## Calculated effective electron mass and band gap of crystals that contain gallium

The table lists effective electron mass and band gap for 9 crystals that contain gallium, calculated with LDA in SIESTA. Lattice parameters and atomic positions come from an earlier relaxation with PBEsol. The mean atomic mass is not a calculated result. It follows from the chemical formula. With LDA, calculated band gaps tend to be smaller than the measured values. The calculations say nothing about whether all of these crystals can be prepared. Some are purely hypothetical.

```
crystal           electron mass (mₑ)  mean atomic mass (u)  band gap (eV)
AlGa2P3 (P3m1)                  0.36                 43.23           1.48
Ga2TeS2 (I4_1md)                0.37                 66.23           1.92
MgGaInO4 (Imma)                 0.26                 38.98           2.17
AlGa5N6 (P3m1)                  0.20                 38.30           2.29
Ga2SiGeO7 (Cm)                  0.32                 32.01           2.62
AlGa2N3 (R3)                    0.22                 34.74           2.74
Al5Ga2InN8 (Cm)                 0.26                 31.33           2.90
GaBO3 (R-3c)                    0.61                 25.71           4.07
Y2AlGaO6 (R3)                   0.59                 37.05           4.90
```

- Across the table, the band gap ranges from 1.48 eV for AlGa2P3 to 4.90 eV for Y2AlGaO6.
- A larger band gap mostly goes with a lower mean atomic mass in this set.
- An exception is Y2AlGaO6: its band gap is larger than that of Ga2SiGeO7 (4.90 eV against 2.62 eV), but its mean atomic mass is higher (37.05 u against 32.01 u).
- For the 4 entries that contain oxygen, the mean band gap is 3.44 eV, compared with 2.27 eV for all other entries.